### Table of gap between filled and empty levels and change in volume per atom for point defects in crystals that contain iodine

This table holds 7 point defects in crystals that contain iodine. Its columns give the gap between filled and empty levels and change in volume per atom. All values came from r2SCAN+D3(BJ) calculations in the unnamed code.

```json
[
  {"crystal": "BiI", "crystal structure": "C2/m", "defect": "12.5% Te", "gap between filled and empty levels (eV)": 0.0, "change in volume (%)": -2.38},
  {"crystal": "SbI3Cl8", "crystal structure": "P-1", "defect": "O-doped, cell of 36 atoms", "gap between filled and empty levels (eV)": 0.5, "change in volume (%)": -1.56},
  {"crystal": "Bi2TeI", "crystal structure": "R-3m", "defect": "25% Cl", "gap between filled and empty levels (eV)": 0.0, "change in volume (%)": -1.23},
  {"crystal": "NbI2O", "crystal structure": "C2", "defect": "25% Ta", "gap between filled and empty levels (eV)": 1.0, "change in volume (%)": -0.52},
  {"crystal": "Ga2SnI6", "crystal structure": "R3", "defect": "Bi-doped, cell of 36 atoms", "gap between filled and empty levels (eV)": 0.0, "change in volume (%)": 0.05},
  {"crystal": "K3I2Cl", "crystal structure": "P-3m1", "defect": "Te-doped, cell of 24 atoms", "gap between filled and empty levels (eV)": 0.0, "change in volume (%)": 0.14},
  {"crystal": "ZrI2Cl2", "crystal structure": "P2/c", "defect": "Se-doped, cell of 30 atoms", "gap between filled and empty levels (eV)": 0.7, "change in volume (%)": 0.24}
]
```

We looked for a link between change in volume per atom and gap between filled and empty levels. The table showed none that was clear. Of all the crystals, Se-doped ZrI2Cl2 reached the largest change in volume per atom: 0.24 %. BiI with 12.5% Te had the smallest change in volume per atom: -2.38 %.